# Crystals of space group P4/mmm: calculated band gap and effective electron mass

The following table gives the band gap and effective electron mass of 9 crystals of space group P4/mmm, as calculated with r2SCAN in VASP 6.6.1. Structural relaxation had been carried out separately, with LDA, prior to these calculations. Unlike the other columns, the mean atomic mass was derived from the formula of each crystal rather than calculated.

```
crystal    band gap (eV)  electron mass (mₑ)  mean atomic mass (u)
MoTeO6             0.785               0.240                    40
Mg3ZnSe4           0.830               0.269                    57
ZrGe2SnO6          1.962               0.307                    45
LuAl2BiO6          3.131               0.358                    53
Ba2ZrSnO6          4.192               0.397                    58
BaSrHf2O6          4.318               0.473                    68
BaCaHf2O6          4.254               0.479                    63
BaSrTi2O6          2.244               0.585                    42
KLaTi2O6           2.363               0.640                    37
```

A tendency was apparent for the band gap to be larger in crystals whose mean atomic mass was higher. A comparison of Mg3ZnSe4 and KLaTi2O6 gave a contrary result: Mg3ZnSe4 had a higher mean atomic mass (57 u, against 37 u for KLaTi2O6), but its band gap was smaller (0.830 eV, against 2.363 eV). A mean band gap of 3.752 eV was found for the 4 crystals that contain barium, and one of 1.814 eV for the rest.